In the table that follows, 7 crystals with the spinel structure that contain sulfur are listed together with their effective electron mass and lattice thermal conductivity at 300 K, as calculated with PBEsol in VASP.

```
crystal	electron mass (mₑ)	lattice thermal conductivity at 300 K (W/(m K))
Al2HgS4	0.13	4.04
In2CdS4	0.11	5.41
ZnAl2S4	0.41	12.16
Al2CdS4	0.34	7.96
MgAl2S4	0.39	10.79
ZnIn2S4	0.12	6.28
MgIn2S4	0.38	6.13
```

The effective electron mass tends to be larger where the lattice thermal conductivity at 300 K is higher. The tendency does not hold for In2CdS4 and Al2HgS4. Here In2CdS4 has the higher lattice thermal conductivity at 300 K (5.41 W/(m K), against 4.04 W/(m K) for Al2HgS4), but its effective electron mass, 0.11 mₑ, is smaller than the 0.13 mₑ found for Al2HgS4. At one end of the range lies ZnAl2S4, with an effective electron mass of 0.41 mₑ, and at the other end lies In2CdS4, with an effective electron mass of 0.11 mₑ.